Point defects in crystals that contain sulfur and their calculated density of states near the Fermi level and maximum shift of a host atom

The following table gives calculated values of density of states near the Fermi level and maximum shift of a host atom for 11 point defects in crystals that contain sulfur. The calculations were carried out in the unnamed plane-wave code at the PBEsol level.

```json
[
  {"crystal": "Co5NiS8", "crystal structure": "F-43m", "defect": "Ni-on-S antisite (next to 3 Co and 1 Ni), cell of 28 atoms", "DOS within 0.4 eV of the Fermi level (states/eV per atom)": 0.8, "max. shift of a host atom (Å)": 0.23},
  {"crystal": "CaFeSO", "crystal structure": "P6_3mc", "defect": "Ca vacancy, cell of 31 atoms", "DOS within 0.4 eV of the Fermi level (states/eV per atom)": 0.6, "max. shift of a host atom (Å)": 0.23},
  {"crystal": "NiS", "crystal structure": "R3m", "defect": "Ni-on-S antisite, cell of 30 atoms", "DOS within 0.4 eV of the Fermi level (states/eV per atom)": 0.6, "max. shift of a host atom (Å)": 0.39},
  {"crystal": "Y2CS", "crystal structure": "R-3m", "defect": "Y vacancy, cell of 27 atoms", "DOS within 0.4 eV of the Fermi level (states/eV per atom)": 0.6, "max. shift of a host atom (Å)": 0.23},
  {"crystal": "CoNi2S4", "crystal structure": "spinel", "defect": "C interstitial, cell of 29 atoms", "DOS within 0.4 eV of the Fermi level (states/eV per atom)": 0.6, "max. shift of a host atom (Å)": 1.24},
  {"crystal": "Nb3S4", "crystal structure": "P6_3/m", "defect": "Nb vacancy, cell of 27 atoms", "DOS within 0.4 eV of the Fermi level (states/eV per atom)": 0.4, "max. shift of a host atom (Å)": 0.15},
  {"crystal": "SnSb2Te2S2", "crystal structure": "R-3m", "defect": "Sn-on-Te antisite, cell of 28 atoms", "DOS within 0.4 eV of the Fermi level (states/eV per atom)": 0.3, "max. shift of a host atom (Å)": 0.38},
  {"crystal": "Zr5S8", "crystal structure": "R-3m", "defect": "Zr vacancy (site 2 of 3), cell of 25 atoms", "DOS within 0.4 eV of the Fermi level (states/eV per atom)": 0.3, "max. shift of a host atom (Å)": 0.07},
  {"crystal": "Hf3As2S3", "crystal structure": "P-62m", "defect": "Hf vacancy, cell of 23 atoms", "DOS within 0.4 eV of the Fermi level (states/eV per atom)": 0.2, "max. shift of a host atom (Å)": 0.63},
  {"crystal": "Sn2TeS3", "crystal structure": "Ima2", "defect": "O interstitial, cell of 25 atoms", "DOS within 0.4 eV of the Fermi level (states/eV per atom)": 0.2, "max. shift of a host atom (Å)": 0.60},
  {"crystal": "Cd2SeS", "crystal structure": "P4/mmm", "defect": "S vacancy, cell of 31 atoms", "DOS within 0.4 eV of the Fermi level (states/eV per atom)": 0.1, "max. shift of a host atom (Å)": 0.15}
]
```

In the present set, the density of states near the Fermi level varies without any clear dependence on the maximum shift of a host atom. The maximum shift of a host atom spans a range from 0.07 Å for the Zr vacancy in Zr5S8 up to 1.24 Å for the C interstitial in CoNi2S4. For the 3 crystals that contain nickel, the mean maximum shift of a host atom is 0.62 Å, and for all other crystals in the table it is 0.30 Å.